For 20 crystals of three elements I calculated the band gaps with PBE0@PBE, using GPAW 26.7.0, and collected the results below. The geometries used here were relaxed with PBEsol first. No calculation is behind the mean atomic mass. It is read off the formula.

| crystal | structure | band gap (eV) | mean atomic mass (u) |
|---|---|---|---|
| NaLiS | P4/nmm | 4.917 | 20.7 |
| Li7BiO6 | R3 | 4.506 | 25.3 |
| Si2GeN4 | Cc | 5.693 | 26.4 |
| MgZnO2 | R3m | 4.186 | 30.4 |
| Al3InN4 | Pm | 4.014 | 31.5 |
| SrZrO3 | Imma | 6.251 | 45.4 |
| TaNbO5 | P2_1/m | 4.696 | 50.6 |
| BaTeO4 | F-43m | 4.541 | 54.8 |
| BaZrO3 | I4/mcm | 5.774 | 55.3 |
| Rb4GeS4 | P-43m | 4.096 | 60.3 |
| GaAlAs2 | Cm | 2.451 | 61.6 |
| HfSnO3 | cubic perovskite | 3.394 | 69.0 |
| MgCdSe2 | P-4m2 | 3.108 | 73.7 |
| Ba2PbO4 | I4/mmm | 3.182 | 78.0 |
| K2Sn2Se5 | C2/c | 2.268 | 78.9 |
| Hf2N2O | Cm | 3.777 | 80.2 |
| RbCaI3 | Pnma | 5.409 | 101.2 |
| AgAuO | Cmme | 2.279 | 106.9 |
| NaBiTe2 | R-3m | 2.151 | 121.8 |
| Ba2PbSb2 | Cmc2_1 | 1.004 | 145.1 |

On the whole, band gap goes down as mean atomic mass goes up: where the mean atomic mass is higher, the band gap tends to be smaller. This does not hold for RbCaI3 and Al3InN4, though: the mean atomic mass of RbCaI3 is higher (101.2 u compared with 31.5 u), yet its band gap is larger than that of Al3InN4 (5.409 eV compared with 4.014 eV). BaZrO3 and Li7BiO6 are another exception: BaZrO3 has the higher mean atomic mass (55.3 u against 25.3 u), yet its band gap is larger (5.774 eV against 4.506 eV).